# Bulk modulus, elastic constant C11 and c-axis thermal expansion coefficient at 300 K of crystals of space group P-3m1

Here are 11 crystals of space group P-3m1, each with its bulk modulus, elastic constant C11 and c-axis thermal expansion coefficient at 300 K as calculated with PET-OMAD-S in UPET.

```json
[
  {"crystal": "Rb2PtC2", "bulk modulus (GPa)": 40, "C11 (GPa)": 39, "c-axis thermal expansion coefficient at 300 K (×10⁻⁶/K)": -5.04},
  {"crystal": "K2PtC2", "bulk modulus (GPa)": 43, "C11 (GPa)": 41, "c-axis thermal expansion coefficient at 300 K (×10⁻⁶/K)": -4.13},
  {"crystal": "Pb3TeSe2", "bulk modulus (GPa)": 45, "C11 (GPa)": 75, "c-axis thermal expansion coefficient at 300 K (×10⁻⁶/K)": 16.97},
  {"crystal": "SnPb2SeS2", "bulk modulus (GPa)": 53, "C11 (GPa)": 85, "c-axis thermal expansion coefficient at 300 K (×10⁻⁶/K)": 43.10},
  {"crystal": "CdPb2S3", "bulk modulus (GPa)": 62, "C11 (GPa)": 88, "c-axis thermal expansion coefficient at 300 K (×10⁻⁶/K)": 62.22},
  {"crystal": "SrAl2Si2", "bulk modulus (GPa)": 58, "C11 (GPa)": 116, "c-axis thermal expansion coefficient at 300 K (×10⁻⁶/K)": 14.46},
  {"crystal": "CuPdSb2", "bulk modulus (GPa)": 96, "C11 (GPa)": 128, "c-axis thermal expansion coefficient at 300 K (×10⁻⁶/K)": 7.01},
  {"crystal": "Si3Ge", "bulk modulus (GPa)": 83, "C11 (GPa)": 150, "c-axis thermal expansion coefficient at 300 K (×10⁻⁶/K)": -3.61},
  {"crystal": "TaNbC2", "bulk modulus (GPa)": 286, "C11 (GPa)": 469, "c-axis thermal expansion coefficient at 300 K (×10⁻⁶/K)": 0.79},
  {"crystal": "VMoC2", "bulk modulus (GPa)": 318, "C11 (GPa)": 549, "c-axis thermal expansion coefficient at 300 K (×10⁻⁶/K)": 2.15},
  {"crystal": "IrRu", "bulk modulus (GPa)": 348, "C11 (GPa)": 635, "c-axis thermal expansion coefficient at 300 K (×10⁻⁶/K)": 7.50}
]
```

Crystals with a higher bulk modulus tend to have a higher elastic constant C11 as well. CdPb2S3 and SrAl2Si2 go against this. CdPb2S3 has the higher bulk modulus (62 GPa against 58 GPa), yet its elastic constant C11 is lower (88 GPa against 116 GPa).